Computed volume per atom and minimum direct gap of crystals that contain titanium

For 9 crystals that contain titanium, the volume per atom and minimum direct gap were calculated with LDA in the unnamed plane-wave code. The results are given below.

```
crystal,structure,volume per atom (Å³),minimum direct gap (eV)
SrTiSeO2,Pmm2,16.68,1.085
Ti3SnC4,P-43m,13.27,1.325
BaSrTiSnO6,Pmm2,12.62,3.224
SrCaTiSnO6,Pmm2,12.22,3.531
BaSrTi2O6,R3m,11.87,1.993
BaHfTi2O7,Imma,11.80,2.572
LaTiAlPbO6,F-43m,11.07,2.689
HfTiO4,P4/mmm,9.67,1.357
TiO2,P4_2/nmc,9.31,2.450
```

The largest and smallest values of minimum direct gap are found for SrCaTiSnO6 (3.531 eV) and SrTiSeO2 (1.085 eV) respectively. No consistent trend links the minimum direct gap to the volume per atom across these crystals.